### Elastic constant C44, density, elastic constant C11 and elastic constant C12 of crystals that contain cobalt: calculated values

I calculated the elastic constant C44, density, elastic constant C11 and elastic constant C12 of 15 crystals that contain cobalt with PET-OMat-S, using UPET, and the values are collected below.

| crystal | structure | C44 (GPa) | density (g/cm³) | C11 (GPa) | C12 (GPa) |
|---|---|---|---|---|---|
| Co7W3Mo3 | R3m | 94.8 | 12.556 | 418.77 | 162 |
| Co5CuPt2 | P3m1 | 63.1 | 12.438 | 337.86 | 140 |
| TiTa2Co8Mo | P3m1 | 73.9 | 10.945 | 359.25 | 129 |
| AlFeCo3Pd3 | P-4m2 | 85.4 | 9.197 | 160.03 | 132 |
| Co2NiPtSi2Ge2 | P4mm | 86.6 | 9.082 | 188.27 | 166 |
| Co3Ni4Cu | P4mm | 124.2 | 9.033 | 333.65 | 74 |
| Co3Ni3Cu2 | P-4m2 | 112.5 | 9.002 | 241.70 | 156 |
| EuCo3Ag2 | P6/mmm | 40.8 | 8.855 | 163.70 | 74 |
| MnFeCo2Ni4 | P-4m2 | 136.8 | 8.662 | 240.01 | 136 |
| Al3CoCuPt | P4mm | 92.5 | 8.340 | 158.07 | 150 |
| La2Zn2CoNi7 | P-6m2 | 54.0 | 8.188 | 180.18 | 90 |
| CoCuTeSe | R3m | 18.9 | 7.691 | 121.35 | 66 |
| AlFe2Co3 | P4/mmm | 130.8 | 7.538 | 236.39 | 135 |
| Al3CoN | R3m | 22.7 | 3.936 | 135.73 | 138 |
| Li2MnCoP2 | P-4m2 | 35.7 | 3.909 | 148.08 | 28 |

Of all entries, Co7W3Mo3 shows the highest density, at 12.556 g/cm³, while the lowest density belongs to Li2MnCoP2, at 3.909 g/cm³. Broadly, the elastic constant C11 rises with the density across the table, though not in every case. An exception to this tendency: AlFeCo3Pd3 has a density of 9.197 g/cm³, above the 8.662 g/cm³ of MnFeCo2Ni4, but its elastic constant C11 (160.03 GPa) is lower than that of MnFeCo2Ni4 (240.01 GPa). For Co2NiPtSi2Ge2 the density is 9.082 g/cm³ and the elastic constant C11 188.27 GPa. For Co3Ni4Cu the density is similar at 9.033 g/cm³, but the elastic constant C11 is clearly different at 333.65 GPa.